Films that contain cobalt: net spin moment per atom and mean nearest-neighbour distance

Here you will find 11 films that contain cobalt, each with its net spin moment per atom and mean nearest-neighbour distance as calculated in VASP 6.6.1 at the PBE level.

```
crystal       crystal structure                     film  net moment per atom (μB)  mean nearest-neighbour distance (Å)
CoRuSi2(100)               P2_1                   13.8 Å                      0.08                               2.3248
CoRhAs(010)                Pnma                    7.6 Å                      0.25                               2.3693
Co2Pd(10-10)          CdI2 type                    4.6 Å                      1.34                               2.3861
FeCo(010)                  Cmmm                   12.1 Å                      2.22                               2.4256
Fe2Co(001)                    –  12 Å, Fe at the surface                      2.34                               2.4312
Al2CoNi(110)             P4/mmm                    8.2 Å                      0.05                               2.4391
FeCo4(110)               I4/mmm                    7.1 Å                      1.92                               2.4405
Co3Ag(111)           Cu3Au type                    6.4 Å                      1.34                               2.4687
TiCo(110)             CsCl type                    8.4 Å                      0.11                               2.4813
CoPt(11-20)                R-3m                    8.1 Å                      1.15                               2.5395
CoCu2(001)                    –  11 Å, Co at the surface                      0.61                               2.5437
```

No clear link between the mean nearest-neighbour distance and the net spin moment per atom shows up in these results. With a mean nearest-neighbour distance of 2.4391 Å, Al2CoNi(110) is very close to FeCo4(110) at 2.4405 Å. In net spin moment per atom, however, the two are well apart, at 0.05 μB and 1.92 μB. The net spin moment per atom ranges from 0.05 μB for Al2CoNi(110) up to 2.34 μB for Fe2Co(001).